### Values of minimum direct gap, density and volume per atom for crystals that contain zinc

Below are 13 crystals that contain zinc. Their minimum direct gap, density and volume per atom come from calculations with r2SCAN, run in VASP 6.6.1. We should keep one limit in mind. These calculations cannot tell us whether every crystal here can actually be made, and some exist only on paper.

| crystal | minimum direct gap (eV) | density (g/cm³) | volume per atom (Å³) |
|---|---|---|---|
| TiZnO3 (I4/mcm) | 2.1 | 5.13 | 10.4 |
| ZnCdW2O8 (P2) | 3.4 | 7.85 | 11.9 |
| K6ZnSe4 (P6_3mc) | 2.1 | 2.88 | 32.3 |
| ZnSe (P6_3/mmc) | 0.8 | 5.18 | 23.1 |
| Mg2ZnCdO4 (R-3m) | 2.4 | 5.83 | 10.3 |
| BaZn2AsP (P4mm) | 0.3 | 4.80 | 25.9 |
| Zn2Cu4GeSnSe8 (C2) | 0.2 | 5.58 | 22.5 |
| LiZnF3 (Pnma) | 4.9 | 4.23 | 10.2 |
| MgZn4O5 (I-4m2) | 1.5 | 5.13 | 11.8 |
| CaZn2O3 (I4/mmm) | 2.4 | 5.40 | 11.2 |
| ZnGe2SnN4 (Cm) | 1.1 | 5.93 | 13.5 |
| K4ZnBi2 (C222_1) | 0.9 | 3.70 | 41.0 |
| HfZnCu2S4 (I-4) | 1.8 | 5.26 | 19.7 |

Of all the crystals here, K4ZnBi2 has the largest volume per atom, with 41.0 Å³. The smallest volume per atom is found for LiZnF3, with 10.2 Å³. Most crystals with a larger minimum direct gap have a smaller volume per atom. This is a tendency, not a strict rule.

Not every pair fits. Compare K6ZnSe4 (minimum direct gap 2.1 eV, volume per atom 32.3 Å³) with ZnGe2SnN4 (minimum direct gap 1.1 eV, volume per atom 13.5 Å³). The minimum direct gap is larger for K6ZnSe4, and yet the volume per atom is larger. It helps to look at a subset. Among the crystals, 5 contain oxygen. Their mean volume per atom is 11.1 Å³, against 23.5 Å³ for the remaining ones.